### Electron affinity and ionisation energy for a set of films with (100) faces

The values in the table come from PBE calculations in CP2K and give the electron affinity and ionisation energy of 11 films with (100) faces.

<table>
<tr><th>crystal</th><th>crystal structure</th><th>film</th><th>electron affinity (eV)</th><th>ionisation energy (eV)</th></tr>
<tr><td>Sr2ZrTiO6(100)</td><td>I4/m</td><td>5.7 Å</td><td>1.9</td><td>5.4</td></tr>
<tr><td>SiGe(100)</td><td>Pmma</td><td>5.9 Å, H-capped</td><td>2.8</td><td>4.5</td></tr>
<tr><td>LaTaO4(100)</td><td>I-4m2</td><td>10.0 Å</td><td>3.0</td><td>5.2</td></tr>
<tr><td>ScAlN2(100)</td><td>C2/m</td><td>13.1 Å</td><td>3.1</td><td>4.1</td></tr>
<tr><td>Si2Ge(100)</td><td>I-4m2</td><td>5.9 Å, H-capped</td><td>3.3</td><td>4.8</td></tr>
<tr><td>SrTiO3(100)</td><td>I4/mcm</td><td>11.0 Å</td><td>3.8</td><td>6.3</td></tr>
<tr><td>MnCdTe2(100)</td><td>Pmn2_1</td><td>9.2 Å</td><td>3.9</td><td>4.9</td></tr>
<tr><td>YNbO4(100)</td><td>P2_1</td><td>5.2 Å</td><td>4.1</td><td>6.9</td></tr>
<tr><td>HfTiO4(100)</td><td>C2</td><td>9.7 Å</td><td>4.7</td><td>7.7</td></tr>
<tr><td>AlGaTeO6(100)</td><td>P-42_1m</td><td>6.9 Å</td><td>7.0</td><td>8.0</td></tr>
<tr><td>TaInS2O2(100)</td><td>Cmmm</td><td>13.5 Å</td><td>7.2</td><td>7.3</td></tr>
</table>

On the whole, the ionisation energy rises with the electron affinity, with some exceptions. The tendency does not hold for ScAlN2(100) and Sr2ZrTiO6(100). With 3.1 eV against 1.9 eV, ScAlN2(100) has the larger electron affinity, yet its ionisation energy is lower: 4.1 eV against 5.4 eV. The ionisation energy ranges from 4.1 eV for ScAlN2(100) to 8.0 eV for AlGaTeO6(100).